This table holds calculated values of the density of states near the Fermi level, net spin moment per atom and degree of spin polarisation near the Fermi level for 8 crystals of three elements, obtained with PW91 in PySCF. For the structures, we rely on a prior relaxation with PBEsol. The column for mean atomic mass comes from the formula alone and not from the calculations.

| crystal | mean atomic mass (u) | DOS within 0.2 eV of the Fermi level (states/eV per atom) | net moment per atom (μB) | degree of spin polarisation (%) |
|---|---|---|---|---|
| NbCrPb (P-62m) | 117 | 0.8 | 0.713 | 21 |
| VGe2Sn (P-4m2) | 79 | 0.7 | 0.241 | 88 |
| KErH2 (P-3m1) | 52 | 0.6 | 0.750 | 63 |
| Mn2NCl (P-4m2) | 40 | 0.6 | 1.350 | 44 |
| Fe2CoNi5 (P4/mmm) | 58 | 0.5 | 1.321 | 48 |
| Gd2AuBi4 (P-4m2) | 192 | 0.5 | 2.034 | 9 |
| Gd2AuSb4 (P-4m2) | 143 | 0.4 | 2.031 | 3 |
| LaCrGe3 (P6_3/mmc) | 82 | 0.3 | 0.268 | 44 |

Where the net spin moment per atom is larger, the degree of spin polarisation near the Fermi level is mostly lower. Compared with LaCrGe3, KErH2 has a larger net spin moment per atom, 0.750 μB against 0.268 μB, but a degree of spin polarisation near the Fermi level that is higher, 63 % against 44 %. The same happens for Fe2CoNi5 and NbCrPb. Here Fe2CoNi5 has the larger net spin moment per atom of the two, 1.321 μB against 0.713 μB for NbCrPb, and yet its degree of spin polarisation near the Fermi level is higher, at 48 % compared with 21 %. The net spin moment per atom is largest for Gd2AuBi4, at 2.034 μB, and smallest for VGe2Sn, at 0.241 μB.